### Table of density, volume per atom and formation energy for crystals that contain silicon

This table collects density, volume per atom and formation energy for 13 crystals that contain silicon, all obtained from r2SCAN calculations in the unnamed plane-wave code.

\begin{tabular}{lrrrr}
\hline
crystal & structure & density (g/cm³) & volume per atom (Å³) & formation energy (eV/atom) \\
\hline
SrSi2Sn2 & P-3m1 & 4.7 & 26.97 & -0.110 \\
Si3Ge11 & R3m & 4.7 & 22.16 & 0.009 \\
Si9GeSnC & Cm & 3.2 & 19.54 & 0.227 \\
Si3Ge3Sn2C2 & R3m & 4.9 & 19.20 & 0.471 \\
ZrVSi2 & Pmmm & 5.3 & 15.41 & -0.326 \\
HfTi3Si4 & Pmmm & 5.9 & 15.17 & -0.494 \\
Ti3Cd2Ni3Si & Amm2 & 7.2 & 14.69 & -0.321 \\
NbSi2 & P6\_422 & 5.7 & 14.56 & -0.538 \\
Ni3PtSi3Ge & Pm & 8.4 & 13.09 & -0.457 \\
V3Si & Pm-3n & 5.9 & 12.79 & -0.508 \\
FeNi3Si8 & Cmmm & 4.9 & 12.77 & -0.359 \\
Co4Si3Ge & R3 & 7.5 & 10.88 & -0.359 \\
TaSi7C8 & R3m & 4.5 & 10.84 & -0.237 \\
\hline
\end{tabular}

Si3Ge3Sn2C2 has the highest formation energy in the table, 0.471 eV/atom, and NbSi2 the lowest, -0.538 eV/atom. Crystals with a higher density mostly have a lower formation energy. The tendency does not hold for Co4Si3Ge and NbSi2. Although Co4Si3Ge has the higher density, 7.5 g/cm³ against 5.7 g/cm³, its formation energy of -0.359 eV/atom is higher than the -0.538 eV/atom of NbSi2. Calculations of this kind say nothing about whether each crystal can be made, and some of these crystals exist only on paper.